# Volume per atom and formation energy of crystals that contain barium

The volume per atom and formation energy reported here for 8 crystals that contain barium are calculated values. I obtained them with MACE-MPA-0, as implemented in MACE, and list them in the table. The mean atomic mass is given for reference and comes from the chemical formula, not from any calculation.

```
crystal,structure,volume per atom (Å³),mean atomic mass (u),formation energy (eV/atom)
BaSrZrSnO6,Pmm2,14.671,53.09,-2.856
Ba2Zn3PbO6,C2,17.168,64.50,-1.851
BaNiCuP2,I-4m2,19.252,64.30,-0.650
BaAlSiH,P3m1,20.852,48.35,-0.469
BaNi2BiAs,I4mm,22.965,107.72,-0.464
Ba3Al3SiGe2,R32,28.102,74.03,-0.452
BaSrGa8,C2/m,22.577,78.27,-0.444
BaCu,CsCl type,31.177,100.44,0.064
```

At 31.177 Å³, the volume per atom of BaCu is the largest in the table. The smallest volume per atom, 14.671 Å³, belongs to BaSrZrSnO6. I observe a general tendency for the volume per atom to be larger in crystals whose formation energy is higher, with some exceptions. This does not hold for BaSrGa8 and BaNi2BiAs. Although BaSrGa8 has the higher formation energy (−0.444 eV/atom against −0.464 eV/atom), its volume per atom (22.577 Å³) is smaller than that of BaNi2BiAs (22.965 Å³).